# Calculated density and mean nearest-neighbour distance of crystals of space group I422

The density and mean nearest-neighbour distance shown here for 9 crystals of space group I422 come from SevenNet-l3i5 calculations run in SevenNet. Unlike the other columns, the mean atomic mass is simply worked out from each formula.

```json
[
  {"crystal": "MnFeGe4", "density (g/cm³)": 7.62, "mean atomic mass (u)": 66.88, "mean nearest-neighbour distance (Å)": 2.54},
  {"crystal": "Hf4AlGa", "density (g/cm³)": 11.19, "mean atomic mass (u)": 135.11, "mean nearest-neighbour distance (Å)": 2.80},
  {"crystal": "Al4CuRu", "density (g/cm³)": 4.84, "mean atomic mass (u)": 45.42, "mean nearest-neighbour distance (Å)": 2.56},
  {"crystal": "TiFeSb4", "density (g/cm³)": 8.06, "mean atomic mass (u)": 98.46, "mean nearest-neighbour distance (Å)": 2.83},
  {"crystal": "KLiSn4Cl10", "density (g/cm³)": 3.22, "mean atomic mass (u)": 54.71, "mean nearest-neighbour distance (Å)": 2.74},
  {"crystal": "Cr4BC", "density (g/cm³)": 6.94, "mean atomic mass (u)": 38.47, "mean nearest-neighbour distance (Å)": 2.16},
  {"crystal": "Al4CuRh", "density (g/cm³)": 5.00, "mean atomic mass (u)": 45.73, "mean nearest-neighbour distance (Å)": 2.56},
  {"crystal": "In4NiAg", "density (g/cm³)": 8.30, "mean atomic mass (u)": 104.31, "mean nearest-neighbour distance (Å)": 2.84},
  {"crystal": "Al4CuPt", "density (g/cm³)": 6.54, "mean atomic mass (u)": 61.09, "mean nearest-neighbour distance (Å)": 2.59}
]
```

There is a general tendency here: the density is mostly higher where the mean atomic mass is higher. Not every pair fits. The mean atomic mass of KLiSn4Cl10 is higher than that of Cr4BC (54.71 u against 38.47 u), and still the density of KLiSn4Cl10 is lower (3.22 g/cm³ against 6.94 g/cm³).

The density of KLiSn4Cl10 is lower than that of Cr4BC, even though its atoms are heavier. The reason is that they take up more room: 28.207 Å³ per atom against 9.210 Å³. Since density is the mean atomic mass divided by the volume per atom, the extra volume more than cancels the extra mass. The density ranges from 3.22 g/cm³ for KLiSn4Cl10 up to 11.19 g/cm³ for Hf4AlGa.